## Table of volume per atom and density for crystals of space group Cmmm

The following 15 crystals of space group Cmmm were calculated with SevenNet-0, using SevenNet. For each crystal the table shows the volume per atom and density.

```json
[
  {"crystal": "Ta4CN3", "volume per atom (Å³)": 11.0, "density (g/cm³)": 14.699},
  {"crystal": "VSnO4", "volume per atom (Å³)": 11.4, "density (g/cm³)": 5.654},
  {"crystal": "Mn2AlB2", "volume per atom (Å³)": 9.1, "density (g/cm³)": 5.782},
  {"crystal": "CdSn2Pb3S6", "volume per atom (Å³)": 25.4, "density (g/cm³)": 6.348},
  {"crystal": "HfTi2Pb3O9", "volume per atom (Å³)": 13.2, "density (g/cm³)": 8.714},
  {"crystal": "MnFeNi6", "volume per atom (Å³)": 11.2, "density (g/cm³)": 8.618},
  {"crystal": "Sc4Al2GaInN8", "volume per atom (Å³)": 10.9, "density (g/cm³)": 5.067},
  {"crystal": "Ba2SrSn3O9", "volume per atom (Å³)": 14.4, "density (g/cm³)": 6.620},
  {"crystal": "TaBrN", "volume per atom (Å³)": 17.1, "density (g/cm³)": 8.896},
  {"crystal": "TiVO4", "volume per atom (Å³)": 10.5, "density (g/cm³)": 4.285},
  {"crystal": "Sb3O7F", "volume per atom (Å³)": 12.4, "density (g/cm³)": 6.018},
  {"crystal": "GeSnTe2O2", "volume per atom (Å³)": 21.4, "density (g/cm³)": 6.184},
  {"crystal": "Ge3SnTe4", "volume per atom (Å³)": 28.5, "density (g/cm³)": 6.170},
  {"crystal": "KScBr4", "volume per atom (Å³)": 37.4, "density (g/cm³)": 2.990},
  {"crystal": "Hf3TiO8", "volume per atom (Å³)": 10.5, "density (g/cm³)": 9.354}
]
```

Looking at the density column, the largest value is 14.699 g/cm³ for Ta4CN3 and the smallest is 2.990 g/cm³ for KScBr4. We see no clear trend connecting the density to the volume per atom here. It helps to keep one relation in mind: density equals mean atomic mass over volume per atom. For masses in u and volumes in Å³, the result times 1.6605 is the density in g/cm³.